Using UPET 0.3.1, I obtained the elastic constant C33 and transverse speed of sound of 11 crystals that contain nitrogen at the PET-OMAD-S level. These calculated values are listed in the table.

```
crystal,structure,C33 (GPa),transverse speed of sound (km/s)
BN,wurtzite,1008.07,10.14
Ta2Nb2VN5,P-6m2,719.76,4.32
ZrNb2Mo3N6,P3m1,637.59,4.52
B3P2N,P3m1,575.97,6.83
Zr2HfN3,I4/mmm,542.05,3.88
TaV5CN5,P3m1,459.55,4.31
Hf3CN2,P-3m1,424.88,3.48
TiV2N,P4/nmm,323.71,3.47
Si5SnN8,I-4,303.35,5.08
YScN2,P3m1,207.72,3.46
Sn3N4,P31c,200.67,2.84
```

Crystals with a higher elastic constant C33 tend to have a higher transverse speed of sound as well, although the trend is not strict. An exception is Zr2HfN3: its elastic constant C33 of 542.05 GPa is higher than that of Si5SnN8 (303.35 GPa), but its transverse speed of sound is lower, 3.88 km/s compared with 5.08 km/s. Of the crystals in the table, BN has the highest transverse speed of sound, 10.14 km/s, and Sn3N4 has the lowest, 2.84 km/s.